# Calculated Young's modulus, density, elastic constant C12 and elastic constant C44 for crystals of space group R3m

The table lists Young's modulus, density, elastic constant C12 and elastic constant C44 for 7 crystals of space group R3m, calculated with PBE+D3(BJ) in CP2K 2026.2.

| crystal | Young's modulus (GPa) | density (g/cm³) | C12 (GPa) | C44 (GPa) |
|---|---|---|---|---|
| GaInSbP | 77.09 | 5.084 | 36.9 | 25.48 |
| BiSbSe3 | 66.24 | 6.890 | 24.3 | 31.65 |
| ZnSnN2 | 152.76 | 6.313 | 98.5 | 51.03 |
| LiAlSe2 | 45.30 | 3.552 | 34.5 | 12.14 |
| InAlSb2 | 62.80 | 4.977 | 30.8 | 21.53 |
| GaInAsP | 90.78 | 4.930 | 41.4 | 31.39 |
| LiAlTe2 | 40.31 | 4.220 | 27.3 | 12.34 |

On the whole, density follows elastic constant C44. Entries with a higher elastic constant C44 mostly show a higher density. Compare ZnSnN2 (elastic constant C44 51.03 GPa, density 6.313 g/cm³) with BiSbSe3 (elastic constant C44 31.65 GPa, density 6.890 g/cm³). Here the crystal with the higher elastic constant C44 has the lower density. Mean density: 4.250 g/cm³ for the 3 crystals that contain aluminium, 5.804 g/cm³ for the remaining crystals. A close match in elastic constant C44 between BiSbSe3 and GaInAsP (31.65 GPa, 31.39 GPa) is accompanied by a clear difference in density (6.890 g/cm³, 4.930 g/cm³). The highest density in the table belongs to BiSbSe3 (6.890 g/cm³), the lowest to LiAlSe2 (3.552 g/cm³).